## Computed defect formation energy and density of states near the Fermi level of point defects in crystals that contain barium

This table holds 14 point defects in crystals that contain barium. Its columns give the defect formation energy and density of states near the Fermi level. All values came from PBE calculations in GPAW.

| crystal | crystal structure | defect | defect formation energy (eV) | DOS within 0.4 eV of the Fermi level (states/eV per atom) |
|---|---|---|---|---|
| BaHfFe2Si2 | P4mm | Hf vacancy, cell of 23 atoms | 2.16 | 0.887 |
| BaTi2As2O | P4/mmm | As vacancy, cell of 23 atoms | 2.52 | 0.678 |
| BaGa4Cu3 | P4/mmm | Cu vacancy (8-fold site), cell of 31 atoms | 0.74 | 0.459 |
| BaPtSb | P-6m2 | Sb interstitial, cell of 25 atoms | 1.45 | 0.429 |
| Ba2LaTaCu2O8 | P4/mmm | Ba vacancy, cell of 27 atoms | 7.28 | 0.413 |
| BaPtP | P2_13 | Pt-on-P antisite, cell of 24 atoms | 1.40 | 0.390 |
| BaSrAl7Ge | P4mm | Al vacancy (site 4 of 5), cell of 29 atoms | 1.11 | 0.364 |
| BaPtSi | P2_13 | Si-on-Pt antisite, cell of 24 atoms | 1.99 | 0.360 |
| BaAlCdSi2 | P3m1 | Cd vacancy, cell of 29 atoms | 0.29 | 0.352 |
| BaHfBiSb | R3m | Ba-on-Hf antisite, cell of 28 atoms | -0.21 | 0.331 |
| BaAl4 | Immm | Al vacancy (4-fold site), −3% biaxial strain in the (100) plane, cell of 24 atoms | 0.69 | 0.330 |
| BaLi2Si | Pmmn | Ba vacancy, cell of 31 atoms | 2.21 | 0.316 |
| Ba2TaFeO6 | P4/mmm | O vacancy (next to 2 Ta), cell of 29 atoms | 4.00 | 0.220 |
| Ba2TiNbO6 | P4/mmm | Ba vacancy, cell of 29 atoms | 3.38 | 0.116 |

Of all the crystals, the Ba vacancy in Ba2LaTaCu2O8 reached the highest defect formation energy: 7.28 eV. The Ba-on-Hf antisite in BaHfBiSb had the lowest defect formation energy: -0.21 eV. Knowing the density of states near the Fermi level did not help to predict the defect formation energy here. The two were not clearly related. The mean defect formation energy was 4.29 eV for the 4 crystals that contain oxygen. It was 1.18 eV for all other crystals. The defects carried no charge. Their energies assumed atoms were exchanged with the pure elements.